The values in this table are mean nearest-neighbour distance and net spin moment per atom for 8 crystals of two elements, calculated in VASP 6.6.1 at the rVV10 level.

\begin{tabular}{lrrr}
\hline
crystal & structure & mean nearest-neighbour distance (Å) & net moment per atom (μB) \\
\hline
NiO & rock salt & 2.1214 & 0.91 \\
MnCl2 & P4/mmm & 2.3752 & 1.57 \\
MnCl2 & R-3m & 2.5471 & 0.00 \\
VMn & WC type & 2.5734 & 0.72 \\
Fe2Sb & P4/nmm & 2.5852 & 0.00 \\
Mn3Pt & Cu3Au type & 2.5941 & 0.54 \\
CoRu11 & Pmm2 & 2.6471 & 0.06 \\
FePd & WC type & 2.6932 & 1.59 \\
\hline
\end{tabular}

FePd has the largest mean nearest-neighbour distance, at 2.6932 Å, while NiO has the smallest, at 2.1214 Å. Comparing the net spin moment per atom with the mean nearest-neighbour distance across the table, no obvious trend shows up.